### Calculated lattice parameter a and density for crystals with the fcc structure

I ran r2SCAN+D3(BJ) calculations in VASP for 9 crystals with the fcc structure, and the table gives the resulting lattice parameter a and density.

```
crystal  a (Å)  density (g/cm³)
Os         3.8             22.6
Tc         3.8             11.4
Re         3.9             21.1
Al         4.0              2.9
W          4.0             19.0
Au         4.1             19.0
Sc         4.6              3.0
Ba         6.4              3.4
K          6.7              0.9
```

The lattice parameter a and the density tended to move in opposite directions: where the lattice parameter a was larger, the density was mostly lower. Ba and Al did not fit this. The lattice parameter a of Ba was larger (6.4 Å against 4.0 Å), but its density was higher, 3.4 g/cm³ against 2.9 g/cm³.